**Calculated ionisation energy and minimum direct gap of films with (110) faces that contain sulfur**

Here we compare 10 films with (110) faces that contain sulfur in terms of their ionisation energy and minimum direct gap. The values were computed with PBE0@PBE, using GPAW. Before these calculations, all structures were relaxed with PBEsol.

```
crystal,crystal structure,film,ionisation energy (eV),minimum direct gap (eV)
CaSO4(110),F-43m,6.0 Å,9.17,7.6
Cd2As2SO6(110),–,"11 Å, S at the surface",8.16,4.0
SiS2(110),I-42d,13.3 Å,7.89,4.3
ZnS(110),zinc blende,15.1 Å,7.26,4.3
CdS(110),zinc blende,4.2 Å,6.98,3.8
PtSnS4(110),Imma,5.1 Å,6.64,1.7
In2TeS(110),Pmn2_1,7.8 Å,6.10,1.9
Pb2SeS(110),P4/mmm,6.0 Å,5.07,2.6
Pb3SeS2(110),I4/mmm,9.0 Å,5.02,2.0
BaS(110),rock salt,13.7 Å,4.90,3.6
```

The minimum direct gap is largest for CaSO4(110) (7.6 eV) and smallest for PtSnS4(110) (1.7 eV). There is a general tendency for the ionisation energy to be higher where the minimum direct gap is larger. Compare BaS(110) with PtSnS4(110). Although BaS(110) has the larger minimum direct gap (3.6 eV versus 1.7 eV), its ionisation energy of 4.90 eV is lower than that of PtSnS4(110), which is 6.64 eV.